The following table collects the work function and surface energy for 14 films that contain ruthenium. Every entry comes from a calculation with PBEsol in VASP.

| crystal | crystal structure | film | work function (eV) | surface energy (J/m²) |
|---|---|---|---|---|
| Hf2NiRu(110) | P4/mmm | 4.5 Å | 3.97 | 1.890 |
| CoRuSi4(110) | C2/m | 10.7 Å | 4.82 | 2.025 |
| RuRe3(100) | Imm2 | 5.5 Å | 4.75 | 3.706 |
| RuGeO4(010) | Cmmm | 6.3 Å | 6.11 | 1.217 |
| Co3IrRu2(10-10) | P-3m1 | 6.8 Å | 4.78 | 2.862 |
| RuAsP(100) | Pmn2_1 | 4.4 Å | 4.63 | 1.808 |
| NiRuGe2(110) | P4/mmm | 6.4 Å | 4.66 | 1.006 |
| Al4CuRu(11-20) | R-3m | 8.1 Å | 4.47 | 1.521 |
| Ru2P(111) | antifluorite | 12.7 Å | 4.77 | 2.076 |
| Ru2B3(10-10) | P6_3/mmc | 7.5 Å | 5.14 | 2.865 |
| AlCoRu(100) | I4mm | 4.3 Å | 4.30 | 2.866 |
| CaRuO3(100) | Pnma | 5.5 Å | 4.64 | 1.288 |
| CoNiRu(010) | P2_1/m | 6.4 Å | 4.62 | 2.904 |
| RuMo(11-20) | WC type | 9.6 Å | 4.35 | 2.951 |

The work function ranges from 3.97 eV for Hf2NiRu(110) up to 6.11 eV for RuGeO4(010). Comparing work function with surface energy, we find no clear relation between the two in this table. The work function alone does not settle the surface energy. For CaRuO3(100) and CoNiRu(010), the work function is 4.64 eV and 4.62 eV, nearly equal, but the surface energy is 1.288 J/m² and 2.904 J/m².